# Electron affinity and band gap of selected films that contain zirconium

The table lists the electron affinity and band gap of 7 films that contain zirconium, calculated with LDA in SIESTA. The crystal structures had previously been relaxed with PBE.

```
crystal	crystal structure	film	electron affinity (eV)	band gap (eV)
ZrO2(010)	Pca2_1	15.3 Å	3.968	3.2
ZrCdSeC(11-20)	P3m1	4.0 Å	3.007	1.2
CaZrO3(100)	Pnma	8.7 Å	2.456	3.7
ZrHfO4(110)	I4_1/a	5.4 Å	2.927	2.8
ZrTiPb2O6(010)	Amm2	12.0 Å	3.071	2.4
ZrSiO4(001)	I4_1/a	5.3 Å	3.701	3.9
ZrSO(001)	P2_13	5.7 Å	3.491	2.2
```

At 3.968 eV, the electron affinity of ZrO2(010) is the largest in the table. That of CaZrO3(100), 2.456 eV, is the smallest. The band gap and the electron affinity appear unrelated for these crystals.